Crystals of three elements and their calculated minimum direct gaps

Listed below are the calculated minimum direct gaps of 18 crystals of three elements. The calculations were done with LDA in GPAW 26.7.0. Before these calculations, the structures were relaxed with a different method, PBEsol. The mean atomic mass in the table is not a result of the calculations. It follows directly from the chemical formula.

| crystal | structure | minimum direct gap (eV) | mean atomic mass (u) |
|---|---|---|---|
| Na3I2Br | P-6m2 | 2.929 | 67.1 |
| GeSnO4 | P-42_1m | 0.923 | 42.6 |
| Si2GeN4 | Pm | 3.829 | 26.4 |
| BiPO4 | Cmcm | 4.002 | 50.7 |
| BC2N | P222_1 | 2.064 | 12.2 |
| GaAlAs2 | P3m1 | 0.748 | 61.6 |
| AgAsF4 | Pmn2_1 | 2.175 | 43.1 |
| Ga2SnO4 | Ama2 | 3.005 | 46.0 |
| Mg3ZnO4 | P4/mmm | 3.530 | 25.3 |
| LiCuBr2 | Pmn2_1 | 0.946 | 57.6 |
| NaAlSi | half-Heusler | 1.071 | 26.0 |
| VInO4 | I4_1/amd | 2.455 | 38.3 |
| Zn3CdO4 | P-43m | 0.249 | 46.6 |
| Al5InN6 | P3m1 | 1.486 | 27.8 |
| Lu2Si2O7 | C2/m | 4.538 | 47.1 |
| BaHF | half-Heusler | 3.528 | 52.4 |
| SrBe2N2 | I4/mcm | 2.046 | 26.7 |
| SiC5N8 | I-4 | 3.129 | 14.3 |

Of all entries, Lu2Si2O7 shows the largest minimum direct gap, at 4.538 eV, while Zn3CdO4 shows the smallest minimum direct gap, at 0.249 eV. In this table, the minimum direct gap and the mean atomic mass show no clear relation to each other.